What follows is a table of mean nearest-neighbour distance and density for 7 crystals of three elements, computed with UPET at the PET-MAD-S 1.6 level. The mean atomic mass is included for reference and comes from the formula, not from the calculations.

| crystal | mean atomic mass (u) | mean nearest-neighbour distance (Å) | density (g/cm³) |
|---|---|---|---|
| Zn2AuPd (Heusler) | 108.54 | 2.67 | 12.25 |
| NiPt3Si4 (Pm) | 94.53 | 2.37 | 10.94 |
| NiPtSi2 (Pmn2_1) | 77.49 | 2.34 | 9.46 |
| LaFe2Ge2 (I4/mmm) | 79.17 | 2.51 | 7.62 |
| ZnHgSe2 (P6_3mc) | 105.98 | 2.51 | 6.75 |
| Ga3AlN4 (P-43m) | 36.52 | 1.91 | 5.45 |
| Zn2CdSe3 (P3m1) | 80.01 | 2.48 | 5.38 |

The mean nearest-neighbour distances and mean atomic masses in the table broadly rise together, so that a crystal with a larger mean nearest-neighbour distance usually also has a higher mean atomic mass. Set against NiPt3Si4, LaFe2Ge2 breaks the pattern: with 2.51 Å its mean nearest-neighbour distance is larger than the 2.37 Å of NiPt3Si4, but with 79.17 u its mean atomic mass is lower than the 94.53 u of NiPt3Si4. The mean nearest-neighbour distance ranges from 1.91 Å for Ga3AlN4 up to 2.67 Å for Zn2AuPd.